**Calculated outward shift of the neighbours, defect formation energy and maximum shift of a host atom of point defects in crystals that contain titanium**

This table collects the outward shift of the neighbours, defect formation energy and maximum shift of a host atom of 9 point defects in crystals that contain titanium. Each value was calculated in SevenNet 0.13.0 with SevenNet-l3i5.

| crystal | crystal structure | defect | mean outward shift of neighbours (Å) | defect formation energy (eV) | max. shift of a host atom (Å) |
|---|---|---|---|---|---|
| BaSr7Ti8O24 | Pm-3m | O vacancy (site 1 of 2), cell of 39 atoms | 0.112 | 4.951 | 0.3 |
| BaSr2Ti3O9 | P-3m1 | O vacancy (site 1 of 2), cell of 29 atoms | 0.169 | 4.893 | 0.2 |
| Ba2SrTi3O9 | Pm | Ti-on-Ba antisite (site 2 of 2), cell of 30 atoms | −0.026 | 2.504 | 0.4 |
| Hf3TiC4 | R-3m | Hf vacancy (site 2 of 2), cell of 31 atoms | 0.072 | 8.218 | 0.1 |
| TiTaB4 | P6/mmm | Ti vacancy, cell of 23 atoms | 0.003 | 3.706 | 0.0 |
| ZrHfTiN3 | P3m1 | Ti-on-Hf antisite, cell of 24 atoms | −0.025 | 0.220 | 0.0 |
| MgTiO3 | – | Ti-on-Mg antisite, sheet, cell of 30 atoms | −0.191 | −0.240 | 0.2 |
| HfTiSi4 | P2/c | Ti vacancy, cell of 23 atoms | −0.064 | 3.600 | 0.2 |
| Ti3CN2 | I4/mmm | N vacancy, cell of 29 atoms | 0.100 | 2.808 | 0.2 |

The defect formation energy and the outward shift of the neighbours tend to rise together: where the defect formation energy is higher, the outward shift of the neighbours is mostly larger too. One counterexample is the Hf vacancy in Hf3TiC4, whose defect formation energy of 8.218 eV is higher than that of the O vacancy in BaSr2Ti3O9 (4.893 eV). Its outward shift of the neighbours of 0.072 Å is nevertheless smaller than the 0.169 Å found for the O vacancy in BaSr2Ti3O9. The 3 crystals that contain strontium have a mean outward shift of the neighbours of 0.085 Å, while the others average −0.018 Å. Of all entries, the O vacancy in BaSr2Ti3O9 shows the largest outward shift of the neighbours and the Ti-on-Mg antisite in MgTiO3 the smallest, with values of 0.169 Å and −0.191 Å.